# Films with (110) faces: calculated surface energy and work function

We calculated the surface energy and work function of 11 films with (110) faces with PBEsol in VASP. The table gives the values.

| crystal | crystal structure | film | surface energy (J/m²) | work function (eV) |
|---|---|---|---|---|
| TaNb(110) | CsCl type | 13.9 Å | 2.423 | 4.71 |
| HfTiN2(110) | P4/mmm | 8.8 Å | 1.585 | 2.38 |
| Hf3AlN(110) | Cmcm | 12.6 Å | 2.467 | 3.50 |
| Al(110) | fcc | 4.3 Å | 1.137 | 4.27 |
| Al2CoCu(110) | P4/mmm | 4.0 Å | 1.839 | 4.75 |
| Al3CoNi2(110) | P4/mmm | 6.0 Å | 2.022 | 4.83 |
| TiNbRu2(110) | Heusler | 4.4 Å | 2.351 | 4.42 |
| Ga4Pt(110) | Ccce | 7.6 Å | 0.813 | 4.27 |
| Mo5As4(110) | I4/m | 6.8 Å | 1.278 | 4.27 |
| TiNiGe(110) | half-Heusler | 9.9 Å | 2.429 | 4.22 |
| MnTe(110) | rock salt | 9.9 Å | 0.636 | 4.04 |

Of the crystals in the table, Hf3AlN(110) had the highest surface energy, at 2.467 J/m², and MnTe(110) the lowest surface energy, at 0.636 J/m². The surface energy did not follow the work function in any clear way across these crystals. A nearly equal work function did not mean a similar surface energy: Mo5As4(110) (4.27 eV) and TiNiGe(110) (4.22 eV) gave a surface energy of 1.278 J/m² and 2.429 J/m², respectively.